**Table of longitudinal speed of sound, Debye temperature and product of resistivity and mean free path for crystals that contain platinum**

This memo reports longitudinal speed of sound, Debye temperature and product of resistivity and mean free path for 14 crystals that contain platinum. All values come from PBEsol calculations in the unnamed code.

```json
[
  {"crystal": "Ag3Pt", "structure": "Cu3Au type", "longitudinal speed of sound (km/s)": 3.94, "elastic Debye temperature (K)": 232, "resistivity × mean free path (×10⁻¹⁶ Ω m²)": 9.45},
  {"crystal": "Ag3Pt", "structure": "Pmmm", "longitudinal speed of sound (km/s)": 3.99, "elastic Debye temperature (K)": 242, "resistivity × mean free path (×10⁻¹⁶ Ω m²)": 10.85},
  {"crystal": "Pt4SiGe", "structure": "P4/mmm", "longitudinal speed of sound (km/s)": 4.41, "elastic Debye temperature (K)": 274, "resistivity × mean free path (×10⁻¹⁶ Ω m²)": 11.47},
  {"crystal": "Zn3Pt", "structure": "P-6m2", "longitudinal speed of sound (km/s)": 4.07, "elastic Debye temperature (K)": 274, "resistivity × mean free path (×10⁻¹⁶ Ω m²)": 9.51},
  {"crystal": "LiPt5", "structure": "P6/mmm", "longitudinal speed of sound (km/s)": 4.29, "elastic Debye temperature (K)": 287, "resistivity × mean free path (×10⁻¹⁶ Ω m²)": 10.33},
  {"crystal": "SrGa2Pt3", "structure": "P6/mmm", "longitudinal speed of sound (km/s)": 4.35, "elastic Debye temperature (K)": 299, "resistivity × mean free path (×10⁻¹⁶ Ω m²)": 15.50},
  {"crystal": "Pt2SiGe", "structure": "P4mm", "longitudinal speed of sound (km/s)": 4.51, "elastic Debye temperature (K)": 306, "resistivity × mean free path (×10⁻¹⁶ Ω m²)": 21.73},
  {"crystal": "AlNiPt", "structure": "I4mm", "longitudinal speed of sound (km/s)": 5.02, "elastic Debye temperature (K)": 354, "resistivity × mean free path (×10⁻¹⁶ Ω m²)": 9.68},
  {"crystal": "AlCu2Pt", "structure": "P-3m1", "longitudinal speed of sound (km/s)": 4.94, "elastic Debye temperature (K)": 355, "resistivity × mean free path (×10⁻¹⁶ Ω m²)": 8.88},
  {"crystal": "Pt3Re", "structure": "I4/mmm", "longitudinal speed of sound (km/s)": 4.97, "elastic Debye temperature (K)": 363, "resistivity × mean free path (×10⁻¹⁶ Ω m²)": 7.98},
  {"crystal": "Al4Pt", "structure": "I4/mmm", "longitudinal speed of sound (km/s)": 5.19, "elastic Debye temperature (K)": 367, "resistivity × mean free path (×10⁻¹⁶ Ω m²)": 9.41},
  {"crystal": "PtSi2", "structure": "Pnnm", "longitudinal speed of sound (km/s)": 5.44, "elastic Debye temperature (K)": 378, "resistivity × mean free path (×10⁻¹⁶ Ω m²)": 17.01},
  {"crystal": "Al3NiPtRh", "structure": "P4mm", "longitudinal speed of sound (km/s)": 5.54, "elastic Debye temperature (K)": 382, "resistivity × mean free path (×10⁻¹⁶ Ω m²)": 12.27},
  {"crystal": "NiPtMo2", "structure": "Pmm2", "longitudinal speed of sound (km/s)": 5.84, "elastic Debye temperature (K)": 427, "resistivity × mean free path (×10⁻¹⁶ Ω m²)": 8.89}
]
```

Across the table, the product of resistivity and mean free path and the Debye temperature vary without a clear connection. Crystals that contain silicon, 3 in all, average 16.74 ×10⁻¹⁶ Ω m² in product of resistivity and mean free path, against 10.25 ×10⁻¹⁶ Ω m² for the remainder. Pt2SiGe tops the table in product of resistivity and mean free path with 21.73 ×10⁻¹⁶ Ω m². Pt3Re sits at the bottom with 7.98 ×10⁻¹⁶ Ω m².